Table of crystals that contain boron with Debye temperature, elastic constant C33 and shear modulus

This table covers 13 crystals that contain boron. For each crystal it gives the Debye temperature, elastic constant C33 and shear modulus. The values come from calculations with PBEsol in the unnamed code.

| crystal | structure | elastic Debye temperature (K) | C33 (GPa) | shear modulus (GPa) |
|---|---|---|---|---|
| Ca3BPO3 | P6_3/mmc | 541.15 | 101.8 | 46.52 |
| LuB2C2 | P4/mbm | 641.12 | 245.6 | 131.04 |
| Fe6Ge2B | P-62m | 491.25 | 246.6 | 88.84 |
| Sc3Al3In5BN12 | P31m | 492.64 | 258.3 | 62.37 |
| Fe6Si2B | P-62m | 570.33 | 259.7 | 99.91 |
| Zr2BC | P-3m1 | 588.41 | 287.4 | 113.24 |
| ThLaIr6B4 | P6/mmm | 379.62 | 288.4 | 118.06 |
| GaBP2 | P3m1 | 580.14 | 307.9 | 73.35 |
| Ta2BP | R-3m | 455.13 | 345.5 | 132.26 |
| YB2 | P6/mmm | 799.74 | 349.6 | 160.75 |
| WB3 | R-3m | 785.70 | 475.2 | 247.21 |
| MnB | I4_1/amd | 849.24 | 580.5 | 181.28 |
| TaB2 | P6_3/mmc | 705.29 | 664.5 | 243.80 |

The shear modulus and the elastic constant C33 tend to rise together. There may be exceptions. An exception is LuB2C2. Its shear modulus of 131.04 GPa is higher than the 73.35 GPa of GaBP2. Its elastic constant C33 of 245.6 GPa is lower than the 307.9 GPa of GaBP2.